Calculations with PBEsol in VASP supply the mean nearest-neighbour distance, density of states near the Fermi level and density of the 11 crystals of space group Pmmm that contain silicon shown below. It should be understood that the mean atomic mass follows from the formula and is not a calculated result. Whether each of these crystals can actually be prepared is not established by such calculations. Some are known only as theoretical structures.

```
crystal     mean nearest-neighbour distance (Å)  DOS within 0.2 eV of the Fermi level (states/eV per atom)  density (g/cm³)  mean atomic mass (u)
Ag3Pt3Si2                                2.6769                                                      0.514            13.26                120.63
ZrHf2TiSi4                               2.6898                                                      0.477             7.69                 76.05
TiPtSi2                                  2.5945                                                      0.544             8.91                 74.78
CsLaSi4                                  2.7031                                                      0.314             3.93                 64.03
ZrTaV2Si4                                2.5374                                                      0.618             6.90                 60.80
ZrNbSi2                                  2.6567                                                      0.570             6.06                 60.08
ZrVPd2Si4                                2.5960                                                      0.521             6.82                 58.42
RbLaSi4                                  2.6837                                                      0.321             3.59                 56.12
NbNiSi2                                  2.5300                                                      0.502             6.55                 51.94
KLaSi4                                   2.6597                                                      0.328             3.28                 48.39
NaLaSi4                                  2.6049                                                      0.526             3.66                 45.71
```

Crystals with a higher density of states near the Fermi level tend, on the whole, to have a smaller mean nearest-neighbour distance. An exception is found in ZrNbSi2 and NbNiSi2. The density of states near the Fermi level of ZrNbSi2 is higher (0.570 states/eV per atom against 0.502 states/eV per atom), but its mean nearest-neighbour distance, at 2.6567 Å, is larger than that of NbNiSi2, at 2.5300 Å. The mean nearest-neighbour distance increases at every step of the series NaLaSi4 2.6049 Å, KLaSi4 2.6597 Å, RbLaSi4 2.6837 Å, CsLaSi4 2.7031 Å, in which a single element is replaced by the next one down its group.